### Calculated band gap and mean nearest-neighbour distance of crystals of 5 elements

Calculations with HSE06, run in the unnamed plane-wave code, supplied the band gap and mean nearest-neighbour distance of the 15 crystals of 5 elements collected in the table below. One column stands apart: the mean atomic mass is read off the formula, not obtained from the calculations.

<table>
<tr><th>crystal</th><th>structure</th><th>band gap (eV)</th><th>mean atomic mass (u)</th><th>mean nearest-neighbour distance (Å)</th></tr>
<tr><td>Al2GaInCu4O8</td><td>C2/m</td><td>2.73</td><td>39</td><td>1.8852</td></tr>
<tr><td>BaCaRuBO6</td><td>F-43m</td><td>1.45</td><td>39</td><td>1.9677</td></tr>
<tr><td>Rb2KTaNb2O9</td><td>P3m1</td><td>4.02</td><td>48</td><td>2.0622</td></tr>
<tr><td>ZrHfTiAlN</td><td>Amm2</td><td>0.00</td><td>72</td><td>2.2962</td></tr>
<tr><td>ZrHfTiAlN</td><td>Pmma</td><td>0.00</td><td>72</td><td>2.3111</td></tr>
<tr><td>CdCu2SnSeS3</td><td>Cm</td><td>1.08</td><td>67</td><td>2.3888</td></tr>
<tr><td>ZnAlGaSiAs4</td><td>I-4</td><td>1.93</td><td>61</td><td>2.4019</td></tr>
<tr><td>Al3GaCd4As4S4</td><td>R3m</td><td>1.91</td><td>64</td><td>2.4062</td></tr>
<tr><td>AlGa3Cd4As4S4</td><td>R3m</td><td>1.54</td><td>70</td><td>2.4177</td></tr>
<tr><td>Zn3Al3SbAs2Se3</td><td>Cm</td><td>1.88</td><td>65</td><td>2.4618</td></tr>
<tr><td>AlGaCu2Te2Se2</td><td>C2</td><td>1.54</td><td>80</td><td>2.4833</td></tr>
<tr><td>TaVSi2AsP</td><td>P4mm</td><td>0.00</td><td>66</td><td>2.5119</td></tr>
<tr><td>LiIn2BiSeS</td><td>Imm2</td><td>0.00</td><td>93</td><td>2.5993</td></tr>
<tr><td>Hf6Ta2Si2GeC</td><td>C2</td><td>0.00</td><td>131</td><td>2.6257</td></tr>
<tr><td>Co2Cu2AgAuSn2</td><td>Pmmm</td><td>0.00</td><td>98</td><td>2.6367</td></tr>
</table>

A near tie in mean atomic mass (65 u for Zn3Al3SbAs2Se3, 66 u for TaVSi2AsP) does not carry over to the band gap, which is 1.88 eV for Zn3Al3SbAs2Se3 and 0.00 eV for TaVSi2AsP. In most cases, the crystals with the higher mean atomic mass turn out to be the ones with the smaller band gap. AlGaCu2Te2Se2 and TaVSi2AsP go against the tendency: AlGaCu2Te2Se2 has the higher mean atomic mass of the two (80 u against 66 u), while its band gap is larger (1.54 eV against 0.00 eV). The same kind of departure appears for Al3GaCd4As4S4 and BaCaRuBO6. Here Al3GaCd4As4S4 is the crystal with the higher mean atomic mass, at 64 u rather than 39 u, but its band gap, 1.91 eV, is larger than the 1.45 eV of BaCaRuBO6. Among the 3 entries that contain oxygen, the mean band gap is 2.73 eV, while for the others it is 0.82 eV.